Data brief: volume per atom, minimum optical phonon frequency and Young's modulus of crystals that contain aluminium

The table lists the volume per atom, minimum optical phonon frequency and Young's modulus of 13 crystals that contain aluminium, calculated with PET-OMat-S in UPET.

| crystal | volume per atom (Å³) | min. optical phonon at Γ (cm⁻¹) | Young's modulus (GPa) |
|---|---|---|---|
| Ti4AlCN4 (R3m) | 9.6 | 108 | 367.1 |
| Al3Co3CuPt (P4mm) | 12.2 | 90 | 205.0 |
| Mn6AlGa (Cmmm) | 12.4 | -29 | 161.5 |
| Al3NiCu2 (P4/mmm) | 12.8 | 118 | 112.4 |
| AlCu3Pt (R3m) | 13.4 | 60 | 152.3 |
| AlCuPt2 (I4/mmm) | 14.1 | 88 | 192.8 |
| AlPtIr (P3m1) | 14.7 | 65 | 242.7 |
| TaAl6Cu2Mo2 (Cm) | 15.0 | 84 | 155.4 |
| Al3GaP2N2 (Pm) | 15.2 | 119 | 167.4 |
| Al2PdSi2 (P-3m1) | 17.4 | 114 | 80.4 |
| Al5As2P3 (Imm2) | 21.9 | 81 | 109.6 |
| Al3Ga3As4P2 (Cm) | 22.7 | 66 | 104.0 |
| AlSb (wurtzite) | 30.2 | 50 | 70.4 |

The Young's modulus was highest for Ti4AlCN4, with 367.1 GPa, and lowest for AlSb, with 70.4 GPa. Crystals with a higher Young's modulus mostly had a smaller volume per atom. AlPtIr (Young's modulus 242.7 GPa, volume per atom 14.7 Å³) and Mn6AlGa (Young's modulus 161.5 GPa, volume per atom 12.4 Å³) did not fit: the crystal with the higher Young's modulus had the larger volume per atom. Imaginary phonon frequencies were reported with a minus sign in the table. Their presence meant the structure could not be stable in this form.